The table lists longitudinal speed of sound, Debye temperature and band gap for 10 crystals of three elements. I calculated every value with PBEsol, running VASP.

```
crystal     structure  longitudinal speed of sound (km/s)  elastic Debye temperature (K)  band gap (eV)
HfWC             P3m1                                 5.2                         384.47           0.00
Fe2AsI          P-6m2                                 3.2                         197.68           0.00
GeSn2N4           R3m                                 6.8                         562.97           0.29
Sc3GaN4          C2/m                                 8.8                         767.45           0.48
HfNiGe   half-Heusler                                 5.1                         383.16           0.59
Sn4S7O            R3m                                 4.4                         303.84           0.82
GeSn5C6          P31m                                 6.4                         506.40           1.22
Sc2AlN3          Imm2                                 8.3                         564.25           2.29
RbLiSe         P4/nmm                                 3.4                         221.22           2.37
CsGeF3            R3c                                 2.1                         128.51           4.10
```

For these crystals, the longitudinal speed of sound does not follow the band gap in any obvious way. With PBEsol, the calculated band gaps usually come out smaller than the measured values.